# Crystals of space group P-3m1 and their calculated elastic constant C11, density and maximum zone-centre phonon frequency without LO shift

For 13 crystals of space group P-3m1, we calculated the elastic constant C11, density and maximum zone-centre phonon frequency without LO shift with MACE-MPA-0, using MACE. The results are collected in the table below.

```
crystal    C11 (GPa)  density (g/cm³)  max. phonon at Γ, no LO shift (cm⁻¹)
CaGe2Sn2          44            5.224                                   137
In2AgAu2          83           11.009                                   139
Ga3Ag2            67            7.183                                   153
CuAu5Sn6          90           10.543                                   186
TaNb2P3          255            8.434                                   343
FeMoP2           285            6.917                                   358
Mg2HgO3          215            7.265                                   512
Zr2HfCN2         473            9.029                                   519
Ti4In2CN         260            6.218                                   529
Lu2GaInO6        217            7.688                                   627
Ti3Nb3C4         342            5.981                                   631
HfCdCu2O4        179            7.048                                   694
W2TeO9           326            6.228                                   960
```

A higher elastic constant C11 is mostly accompanied by a higher maximum zone-centre phonon frequency without LO shift in this set, though not in every case. Compared with HfCdCu2O4, FeMoP2 has a higher elastic constant C11 (285 GPa versus 179 GPa) but a maximum zone-centre phonon frequency without LO shift that is lower (358 cm⁻¹ versus 694 cm⁻¹), contrary to the general tendency. Taking only the 3 crystals that contain carbon, the mean elastic constant C11 comes to 358 GPa. Over all other entries it is 176 GPa. The values of the elastic constant C11 span a range between CaGe2Sn2, at 44 GPa, and Zr2HfCN2, at 473 GPa.